The table lists 6 crystals that contain molybdenum together with their density, formation energy and minimum direct gap. All values were calculated with vdW-DF-cx in SIESTA.

```
crystal     structure  density (g/cm³)  formation energy (eV/atom)  minimum direct gap (eV)
NaLaMgMoO6      F-43m              5.2                      -2.794                     1.86
KLaMgMoO6       F-43m              5.3                      -2.843                     1.94
RbLaMgMoO6      F-43m              5.8                      -2.810                     1.98
MoSeS           P-3m1              6.0                      -0.954                     1.57
LaMgTlMoO6      F-43m              7.4                      -2.594                     1.65
WMo2Te4Se2       P3m1              7.9                      -0.302                     0.56
```

Most crystals with a higher density also have a higher formation energy. This is a tendency, not a strict rule. Not every pair fits. Compare KLaMgMoO6 (density 5.3 g/cm³, formation energy -2.843 eV/atom) with NaLaMgMoO6 (density 5.2 g/cm³, formation energy -2.794 eV/atom). The density is higher for KLaMgMoO6, and yet the formation energy is lower.

The series NaLaMgMoO6 5.2 g/cm³, KLaMgMoO6 5.3 g/cm³, RbLaMgMoO6 5.8 g/cm³ follows one element down its group. Step by step, the density rises. The highest density in this set belongs to WMo2Te4Se2, and the lowest density belongs to NaLaMgMoO6. Their values are 7.9 g/cm³ and 5.2 g/cm³.